## Mean nearest-neighbour distance, formation energy and density for a set of crystals of space group Cm that contain germanium

Calculations with PBE, carried out in VASP, provide the mean nearest-neighbour distance, formation energy and density of the 11 crystals of space group Cm that contain germanium listed in the table below.

| crystal | mean nearest-neighbour distance (Å) | formation energy (eV/atom) | density (g/cm³) |
|---|---|---|---|
| CoNi6PdSi4Ge4 | 2.34 | -0.40 | 7.195 |
| Ni8Si7Ge | 2.30 | -0.47 | 6.178 |
| HfSi2Ge2C | 2.12 | 0.16 | 5.974 |
| GeSnSb4Te8 | 2.88 | -0.06 | 5.831 |
| GeSnSb2Te3Se2 | 2.80 | -0.16 | 5.684 |
| Si3Ge5Pb2 | 2.49 | 0.18 | 5.524 |
| Sc2Ge2Te5 | 2.85 | -0.68 | 5.460 |
| Si2GeSn5 | 2.67 | 0.11 | 4.914 |
| Si3Ge2Sn3 | 2.54 | 0.18 | 4.533 |
| Si4Ge2SnC3 | 2.02 | 0.27 | 4.424 |
| Si6Ge3Sn2C | 2.31 | 0.26 | 4.150 |

- Among these crystals, the density is highest for CoNi6PdSi4Ge4 (7.195 g/cm³) and lowest for Si6Ge3Sn2C (4.150 g/cm³).
- On the whole, the density is lower where the formation energy is higher.
- The tendency does not hold for HfSi2Ge2C and Sc2Ge2Te5. The formation energy is 0.16 eV/atom for HfSi2Ge2C and -0.68 eV/atom for Sc2Ge2Te5, but the density of HfSi2Ge2C, 5.974 g/cm³, is higher than the 5.460 g/cm³ of Sc2Ge2Te5.
- Among the 6 crystals that contain tin, the density averages 4.923 g/cm³, whereas the remaining crystals average 6.066 g/cm³.